## Computed mean nearest-neighbour distance and maximum zone-centre phonon frequency without LO shift across crystals of four elements

The table below lists the calculated mean nearest-neighbour distance and maximum zone-centre phonon frequency without LO shift of 13 crystals of four elements. All values were obtained with MACE-MPA-0 in MACE 0.3.16.

\begin{tabular}{lrr}
\hline
crystal & mean nearest-neighbour distance (Å) & max. phonon at Γ, no LO shift (cm⁻¹) \\
\hline
LuHfNO2 (Pmma) & 2.0699 & 989.2 \\
Zn2Fe6SeC (P4/mmm) & 2.1325 & 938.4 \\
AgGeBO4 (I-4) & 1.6632 & 902.4 \\
ZrSi6Ge3C4 (R3m) & 2.0746 & 803.4 \\
TiSiSn2O8 (P-1) & 1.8863 & 781.1 \\
VMn2BiO7 (Cm) & 1.9005 & 750.4 \\
La2VZnO6 (P4/mmm) & 2.0814 & 645.2 \\
La2MnAlO6 (C2/m) & 2.0208 & 612.0 \\
K2NaFeF6 (Fm-3m) & 2.2074 & 473.5 \\
SrCa2Ni3O6 (Cmmm) & 2.1021 & 415.6 \\
ScVSi2Ge2 (Amm2) & 2.5606 & 362.2 \\
TiNiPd2Si4 (Pm) & 2.4317 & 342.1 \\
TaNbMnCr3 (R3m) & 2.5761 & 322.4 \\
\hline
\end{tabular}

When the crystals are compared pairwise, the one with the higher maximum zone-centre phonon frequency without LO shift mostly has the smaller mean nearest-neighbour distance. Against this trend, Zn2Fe6SeC has a higher maximum zone-centre phonon frequency without LO shift than La2MnAlO6 (938.4 cm⁻¹ versus 612.0 cm⁻¹), and still the mean nearest-neighbour distance of Zn2Fe6SeC is larger: 2.1325 Å against 2.0208 Å.